### Table of mean nearest-neighbour distance and density: crystals of space group Amm2

This table holds calculated mean nearest-neighbour distance and density for 8 crystals of space group Amm2. The method was PET-MAD-S 1.6, and the program was UPET 0.3.1. The mean atomic masses are fixed by the formulas and were not calculated.

```
crystal	mean nearest-neighbour distance (Å)	density (g/cm³)	mean atomic mass (u)
Cu2AgSn	2.6990	9.313	88.42
In4Ag3	2.9262	8.602	111.84
Ti3CoPd2Ge3	2.4723	7.871	70.36
SrTaNb2O6	2.0434	7.191	55.04
RbLiTa2O6	2.0089	7.155	55.03
Al2Ni2CuAg	2.4232	6.315	57.13
ZrHfTi2Si8	2.5208	5.347	49.18
KPbBr3	3.0852	4.173	97.20
```

KPbBr3 has the largest mean nearest-neighbour distance in the table, 3.0852 Å. The smallest belongs to RbLiTa2O6, with 2.0089 Å. A higher mean atomic mass tends to go with a larger mean nearest-neighbour distance, though not without exceptions. SrTaNb2O6 and ZrHfTi2Si8 go against this tendency. The mean atomic mass of SrTaNb2O6 is 55.04 u and that of ZrHfTi2Si8 is 49.18 u, but the mean nearest-neighbour distance of SrTaNb2O6, 2.0434 Å, is smaller than that of ZrHfTi2Si8, 2.5208 Å. Calculations of this kind do not establish that all of these crystals can be made. Some exist only on paper.